Table of surface energy and mean nearest-neighbour distance for films with (11-20) faces that contain carbon

This section records the surface energy and mean nearest-neighbour distance calculated for 16 films with (11-20) faces that contain carbon. All values came from PBEsol calculations carried out in VASP 6.6.1.

| crystal | crystal structure | film | surface energy (J/m²) | mean nearest-neighbour distance (Å) |
|---|---|---|---|---|
| SiPbC2(11-20) | R3m | 5.1 Å | 1.113 | 1.861 |
| NbSiC2(11-20) | P6_3mc | 6.4 Å | 1.661 | 1.878 |
| Ga2CO(11-20) | P3m1 | 8.3 Å | 1.207 | 1.924 |
| Si3C(11-20) | P3m1 | 6.7 Å | 0.803 | 1.974 |
| VC(11-20) | WC type | 7.0 Å | 2.790 | 1.982 |
| Nb2CN(11-20) | P3m1 | 4.9 Å | 1.587 | 1.996 |
| TaVC(11-20) | P3m1 | 7.5 Å | 3.643 | 2.017 |
| Ti4CN3(11-20) | R-3m | 7.5 Å | 3.216 | 2.022 |
| SiGePbC(11-20) | P3m1 | 7.6 Å | 0.807 | 2.067 |
| NbWC(11-20) | P3m1 | 7.7 Å | 3.635 | 2.086 |
| TaWC(11-20) | P3m1 | 7.7 Å | 3.821 | 2.091 |
| Hf2TiCN2(11-20) | P3m1 | 9.5 Å | 3.318 | 2.129 |
| ScTaC2(11-20) | R-3m | 7.9 Å | 3.441 | 2.155 |
| In2TeC(11-20) | R3m | 7.9 Å | 0.530 | 2.322 |
| GePb2C(11-20) | R3m | 4.0 Å | 0.473 | 2.333 |
| Y2MgC2(11-20) | P-6m2 | 3.7 Å | 0.902 | 2.361 |

Across these crystals, the surface energy varied without any evident pattern with respect to the mean nearest-neighbour distance. For Si3C(11-20) and VC(11-20), the mean nearest-neighbour distance was close (1.974 Å and 1.982 Å), whereas the surface energy was not: 0.803 J/m² for Si3C(11-20) and 2.790 J/m² for VC(11-20). The largest mean nearest-neighbour distance in the table was that of Y2MgC2(11-20) (2.361 Å), and the smallest was that of SiPbC2(11-20) (1.861 Å).